Crystals of three elements and their calculated volume per atom and density

Each of the 9 crystals of three elements in the table was calculated with MACE-MPA-0 using MACE, and the columns give their volume per atom and density.

```json
[
  {"crystal": "SrCuSb", "structure": "P6_3/mmc", "volume per atom (Å³)": 26.342, "density (g/cm³)": 5.7},
  {"crystal": "MnFeNi6", "structure": "Pmm2", "volume per atom (Å³)": 11.256, "density (g/cm³)": 8.5},
  {"crystal": "Hf2W3N5", "structure": "I4/mmm", "volume per atom (Å³)": 11.138, "density (g/cm³)": 14.6},
  {"crystal": "SmRu3Si2", "structure": "P6/mmm", "volume per atom (Å³)": 16.561, "density (g/cm³)": 8.5},
  {"crystal": "ZrSiO4", "structure": "P-42_1m", "volume per atom (Å³)": 10.450, "density (g/cm³)": 4.9},
  {"crystal": "ZnAg2O4", "structure": "I4_1/amd", "volume per atom (Å³)": 13.808, "density (g/cm³)": 5.9},
  {"crystal": "In5As4P", "structure": "Cm", "volume per atom (Å³)": 29.017, "density (g/cm³)": 5.2},
  {"crystal": "Au2GeO2", "structure": "C2/c", "volume per atom (Å³)": 16.384, "density (g/cm³)": 10.1},
  {"crystal": "LaOs2Si2", "structure": "I4/mmm", "volume per atom (Å³)": 18.191, "density (g/cm³)": 10.5}
]
```

The volume per atom ranges from 10.450 Å³ for ZrSiO4 to 29.017 Å³ for In5As4P. For these crystals, the volume per atom and the density appear to be unrelated. The density of a crystal is its mean atomic mass divided by its volume per atom. With the mass in u and the volume in Å³, multiplying by 1.6605 gives the density in g/cm³.